# Lattice parameter a, elastic constant C33, maximum zone-centre phonon frequency without LO shift and density for a set of crystals of space group P6_3/mmc that contain platinum

This table gives lattice parameter a, elastic constant C33, maximum zone-centre phonon frequency without LO shift and density for 6 crystals of space group P6_3/mmc that contain platinum. None of these values are measured. They come from PET-OMAD-S calculations carried out in UPET.

| crystal | a (Å) | C33 (GPa) | max. phonon at Γ, no LO shift (cm⁻¹) | density (g/cm³) |
|---|---|---|---|---|
| Ag3Pt | 5.6727 | 246 | 191 | 13.35 |
| Pt2Sb3 | 4.5221 | 163 | 158 | 11.24 |
| Mg2HgPt | 4.6559 | 144 | 330 | 9.62 |
| Mg3Pt2 | 4.2514 | 143 | 276 | 7.83 |
| Mg2CdPt | 4.6482 | 130 | 323 | 7.72 |
| LiMg2Pt | 4.4085 | 131 | 434 | 5.97 |

The elastic constant C33 is highest for Ag3Pt (246 GPa) and lowest for Mg2CdPt (130 GPa). The density and the elastic constant C33 tend to go together in this table: a higher density usually comes with a higher elastic constant C33. Mg2CdPt and LiMg2Pt go against this trend. Mg2CdPt has the higher density of the two (7.72 g/cm³ against 5.97 g/cm³), yet its elastic constant C33 (130 GPa) is lower than that of LiMg2Pt (131 GPa).